# Calculated energy above the bulk and mean nearest-neighbour distance for sheets that contain selenium

The table below lists the energy above the bulk and mean nearest-neighbour distance of 12 sheets that contain selenium, all calculated with PET-OMat-S+D3(BJ) in UPET 0.3.1.

\begin{tabular}{lrrr}
\hline
crystal & form & energy above the bulk (J/m²) & mean nearest-neighbour distance (Å) \\
\hline
Ga4TeSe2S & 2 layers & 0.33 & 2.455 \\
ZrSe2 & single layer & 0.45 & 2.692 \\
SnSb2Te2Se2 & 2 layers & 0.47 & 2.927 \\
Bi2Sb4Te3Se6 & 2 layers & 0.38 & 2.878 \\
SbSe2 & single layer & 0.48 & 2.527 \\
As4Se3S3 & 2 layers & 0.49 & 2.427 \\
GeSeS & 2 layers & 0.35 & 2.479 \\
WMoSe3S & 4 layers & 0.57 & 2.468 \\
Bi5SbTe8Se & single layer & 0.40 & 3.052 \\
Ga3InSe4 & single layer & 0.30 & 2.494 \\
Mo2TeSe3 & single layer & 0.56 & 2.560 \\
Bi4TeSe5 & single layer & 0.35 & 2.916 \\
\hline
\end{tabular}

In this set, Ga3InSe4 has the lowest energy above the bulk, at 0.30 J/m², and WMoSe3S the highest energy above the bulk, at 0.57 J/m². There is no clear trend linking the mean nearest-neighbour distance to the energy above the bulk in this set. The mean nearest-neighbour distance of SnSb2Te2Se2 and of Bi4TeSe5 is nearly identical, at 2.927 Å and 2.916 Å, yet the energy above the bulk is 0.47 J/m² for SnSb2Te2Se2 and 0.35 J/m² for Bi4TeSe5.